Here we look at 8 crystals that contain nickel. Their band gap and maximum atomic spin moment were calculated with r2SCAN+rVV10, using the unnamed plane-wave code, and are collected in the table. The atomic positions and cell shapes come from an earlier relaxation with r2SCAN.

<table>
<tr><th>crystal</th><th>structure</th><th>band gap (eV)</th><th>max. spin moment of an atom (μB)</th></tr>
<tr><td>Zn2Ni5Cu</td><td>I4/mmm</td><td>0.0</td><td>0.52</td></tr>
<tr><td>FeCoNi4Pt3</td><td>Cm</td><td>0.0</td><td>3.27</td></tr>
<tr><td>Co2Ni4Pt3</td><td>C2/m</td><td>0.0</td><td>2.12</td></tr>
<tr><td>Ti2CoNiO6</td><td>R3</td><td>1.4</td><td>2.52</td></tr>
<tr><td>NiWO4</td><td>P2/c</td><td>1.7</td><td>1.65</td></tr>
<tr><td>Ni4PdPt2</td><td>R3m</td><td>0.0</td><td>1.08</td></tr>
<tr><td>MnNiF6</td><td>R-3</td><td>1.9</td><td>2.65</td></tr>
<tr><td>Fe6Co5Ni</td><td>Cmmm</td><td>0.0</td><td>3.10</td></tr>
</table>

The maximum atomic spin moment ranges from 0.52 μB for Zn2Ni5Cu up to 3.27 μB for FeCoNi4Pt3. For this set, the band gap and the maximum atomic spin moment appear to be unrelated.